For 12 crystals with the rock-salt structure, the band gaps given below were obtained from G0W0@PBEsol calculations performed with VASP 6.6.1. These calculations were performed on structures relaxed earlier with PBEsol. Only the mean atomic mass is taken directly from the formula rather than from the calculations.

| crystal | band gap (eV) | mean atomic mass (u) |
|---|---|---|
| CuCl | 1.51 | 49.5 |
| GaN | 1.62 | 41.9 |
| BaO | 3.22 | 76.7 |
| NaH | 6.01 | 12.0 |
| CsI | 6.12 | 129.9 |
| KI | 6.14 | 83.0 |
| NaBr | 6.65 | 51.4 |
| CsBr | 6.84 | 106.4 |
| KBr | 7.09 | 59.5 |
| KCl | 8.10 | 37.3 |
| CsF | 8.36 | 76.0 |
| KF | 9.88 | 29.0 |

The largest band gap in the table is that of KF, at 9.88 eV, whereas CuCl, at 1.51 eV, has the smallest. No clear relation between the band gap and the mean atomic mass is apparent in these data.

The 4 crystals that contain potassium have a mean band gap of 7.80 eV, compared with 5.04 eV for the remainder. In the series KF 9.88 eV, KCl 8.10 eV, KBr 7.09 eV, KI 6.14 eV, the band gap decreases consistently as one element moves down its group. Despite a similar band gap, 6.01 eV for NaH and 6.12 eV for CsI, the two crystals differ considerably in mean atomic mass: 12.0 u and 129.9 u.